## Ionisation energy and minimum direct gap of films with (010) faces

The table lists the ionisation energy and minimum direct gap of 15 films with (010) faces, calculated with PBE in VASP 6.6.1.

| crystal | crystal structure | film | ionisation energy (eV) | minimum direct gap (eV) |
|---|---|---|---|---|
| ZnHg2Te3(010) | Imm2 | 20.6 Å | 4.975 | 0.30 |
| AlGaIn2As4(010) | Cm | 6.3 Å | 5.051 | 0.71 |
| Ga2In3As5(010) | Cm | 6.4 Å | 4.945 | 0.77 |
| GaIn2Sb2As(010) | Cm | 9.0 Å | 4.702 | 0.79 |
| BaAg2SnSe4(010) | I222 | 11.6 Å | 5.320 | 1.09 |
| Na3Ag2F5(010) | Immm | 9.7 Å | 5.011 | 1.51 |
| MgZn2O3(010) | Imm2 | 19.6 Å | 6.123 | 1.52 |
| MgZn2CdTe4(010) | Cm | 9.0 Å | 5.401 | 1.77 |
| Ga4As3P(010) | Cm | 4.0 Å | 5.305 | 1.80 |
| Zn4CdTeS4(010) | R3m | 6.0 Å | 5.649 | 1.87 |
| ZrO2(010) | – | 8 Å, Zr at the surface | 3.703 | 2.04 |
| GaAlN2(010) | Pmc2_1 | 11.0 Å | 5.741 | 2.22 |
| TiZnO3(010) | Pna2_1 | 10.2 Å | 6.717 | 2.67 |
| NbBiO4(010) | P2/c | 5.7 Å | 7.188 | 3.02 |
| Al2O3(010) | Pnnm | 9.7 Å | 7.409 | 3.18 |

The smallest minimum direct gap belongs to ZnHg2Te3(010) (0.30 eV), the largest minimum direct gap to Al2O3(010) (3.18 eV). As a rule, the minimum direct gap is larger where the ionisation energy is higher. Compare BaAg2SnSe4(010) with ZrO2(010): the ionisation energy is 5.320 eV for BaAg2SnSe4(010) and 3.703 eV for ZrO2(010), while the minimum direct gap is 1.09 eV and 2.04 eV. So the crystal with the higher ionisation energy here has the smaller minimum direct gap. The 5 crystals that contain oxygen have a mean minimum direct gap of 2.49 eV, the others a mean of 1.28 eV.